We calculated work function and maximum atomic spin moment for 10 films with (10-10) faces with LDA in Quantum ESPRESSO, and the results are collected in the table below.

| crystal | crystal structure | film | work function (eV) | max. spin moment of an atom (μB) |
|---|---|---|---|---|
| MnPdGe(10-10) | P-62m | 16.0 Å | 4.81 | 3.29 |
| LiFeS2(10-10) | P-3m1 | 8.7 Å | 5.18 | 1.30 |
| RbFeMo2O8(10-10) | P-3m1 | 14.6 Å | 5.10 | 1.10 |
| Al2Fe4Ni3(10-10) | – | 10 Å, Al at the surface | 4.43 | 2.15 |
| Cd3CuO4(10-10) | – | 12 Å, Cu at the surface | 5.95 | 0.25 |
| Fe4Ni3Ru2(10-10) | – | 10 Å, Ru at the surface | 5.02 | 2.32 |
| NiPd(10-10) | R-3m | 3.8 Å | 5.30 | 0.93 |
| CrSb(10-10) | NiAs type | 10.1 Å | 5.00 | 2.76 |
| NiPt(10-10) | R-3m | 4.6 Å | 5.65 | 0.88 |
| Fe2Ni(10-10) | – | 10 Å, Fe at the surface | 4.61 | 2.59 |

Of all the crystals listed, MnPdGe(10-10) has the largest maximum atomic spin moment (3.29 μB) and Cd3CuO4(10-10) the smallest (0.25 μB). Sorting by maximum atomic spin moment mostly sorts by work function in reverse: crystals with a larger maximum atomic spin moment generally show a smaller work function. CrSb(10-10) and Al2Fe4Ni3(10-10) are a case where it does not hold. CrSb(10-10) has 2.76 μB for maximum atomic spin moment and Al2Fe4Ni3(10-10) has 2.15 μB, yet the work function of CrSb(10-10) is larger, at 5.00 eV against 4.43 eV.